# Crystals of space group P-43m: calculated bulk modulus, entropy at 298 K and transverse speed of sound

Listed below are the bulk modulus, entropy at 298 K and transverse speed of sound of 14 crystals of space group P-43m, as calculated using PET-OMAD-S and the UPET code.

```
crystal      bulk modulus (GPa)  entropy at 298 K (J/(K·mol of atoms))  transverse speed of sound (km/s)
B4SbP3                    140.3                                     13                             5.117
Si7Ge                      84.9                                     22                             4.238
Be4TeS3                    80.9                                     19                             3.953
Al3GaP4                    81.8                                     23                             3.930
B4Sb3P                    115.1                                     19                             3.561
Sc4Ni3PdSb4               104.8                                     32                             2.869
Li4Zn3CdAs4                56.3                                     31                             2.776
Si5Sn3                     64.0                                     30                             2.744
Zn4Se3S                    64.6                                     35                             2.392
Y3ScPt4Sb4                104.6                                     38                             2.308
K5Na3S4                    22.7                                     38                             2.166
Cd4TeS3                    53.1                                     39                             1.746
Mg4Ag4BiSb3                60.0                                     41                             1.514
Al3Ga5Au4                  91.6                                     38                             1.377
```

- Among the crystals considered, B4SbP3 has the highest transverse speed of sound (5.117 km/s) and Al3Ga5Au4 the lowest (1.377 km/s).
- In general, a higher transverse speed of sound is accompanied by a lower entropy at 298 K.
- One departure from the trend involves Sc4Ni3PdSb4 and Si5Sn3: Sc4Ni3PdSb4 has the higher transverse speed of sound of the two (2.869 km/s versus 2.744 km/s) but the higher entropy at 298 K (32 J/(K·mol of atoms) versus 30 J/(K·mol of atoms)).
- The 3 crystals that contain phosphorus have a mean transverse speed of sound of 4.203 km/s, compared with 2.553 km/s for the remainder.